Here are 11 films with (110) faces with their band gap, electron affinity and ionisation energy. The values come from LDA calculations run in CP2K 2026.2. The geometries used here were relaxed with PBE first.

| crystal | crystal structure | film | band gap (eV) | electron affinity (eV) | ionisation energy (eV) |
|---|---|---|---|---|---|
| CsRbGeF6(110) | F-43m | 12.7 Å | 5.605 | 2.75 | 8.36 |
| Y2Si2O7(110) | C2/m | 5.4 Å | 3.466 | 2.97 | 6.43 |
| CsTlICl(110) | P4mm | 3.5 Å | 2.816 | 2.30 | 5.11 |
| BN(110) | zinc blende | 6.4 Å | 2.077 | 4.79 | 6.86 |
| SiC(110) | zinc blende | 7.7 Å, H-capped | 2.063 | 3.03 | 5.09 |
| MgZnTe2(110) | Pmc2_1 | 7.8 Å | 2.017 | 3.76 | 5.77 |
| SnSiO4(110) | I4_1/amd | 9.3 Å | 1.506 | 6.76 | 8.27 |
| InP(110) | – | 8 Å, P at the surface | 1.099 | 4.31 | 5.41 |
| Sc2AlN3(110) | I4/mmm | 4.4 Å | 0.992 | 2.94 | 3.93 |
| GaAs(110) | zinc blende | 6.1 Å | 0.315 | 4.78 | 5.09 |
| InSb(110) | zinc blende | 7.0 Å | 0.284 | 4.50 | 4.78 |

CsRbGeF6(110) has the largest band gap in the table at 5.605 eV, and InSb(110) the smallest at 0.284 eV. As a rule, though with exceptions, the ionisation energy is higher where the band gap is larger. This does not hold for CsTlICl(110) and SnSiO4(110), though: the band gap of CsTlICl(110) is larger (2.816 eV compared with 1.506 eV), yet its ionisation energy is lower than that of SnSiO4(110) (5.11 eV compared with 8.27 eV). The same thing happens with SiC(110) and InP(110). With 2.063 eV, SiC(110) has the larger band gap (against 1.099 eV for InP(110)), but its ionisation energy is lower: 5.09 eV against 5.41 eV.